We calculate minimum direct gaps for 11 crystals that contain tin with r2SCAN+D3(BJ), using VASP 6.6.1, and list them below. The geometries are those relaxed beforehand with PBE. The mean atomic mass is not a calculated result. It follows from the formula.

| crystal | minimum direct gap (eV) | mean atomic mass (u) |
|---|---|---|
| SnSiO4 (I-4) | 4.005 | 35 |
| SnO2 (I-4) | 2.735 | 50 |
| SnO2 (P6_222) | 2.394 | 50 |
| SnO2 (P3_121) | 2.342 | 50 |
| SnO2 (I4_1/amd) | 2.178 | 50 |
| Si3Sn2C5 (Cm) | 1.975 | 38 |
| GaInSn2O6 (R3) | 1.756 | 52 |
| BaSnO3 (cubic perovskite) | 1.560 | 61 |
| SnO2 (rutile) | 1.217 | 50 |
| SnC (zinc blende) | 0.880 | 65 |
| SnSe2 (P6_222) | 0.482 | 92 |

Crystals with a larger minimum direct gap tend to have a lower mean atomic mass. Exceptions exist, among them SnO2 (I-4) and Si3Sn2C5. The minimum direct gap of SnO2 (I-4) is larger (2.735 eV versus 1.975 eV), while its mean atomic mass is higher (50 u versus 38 u).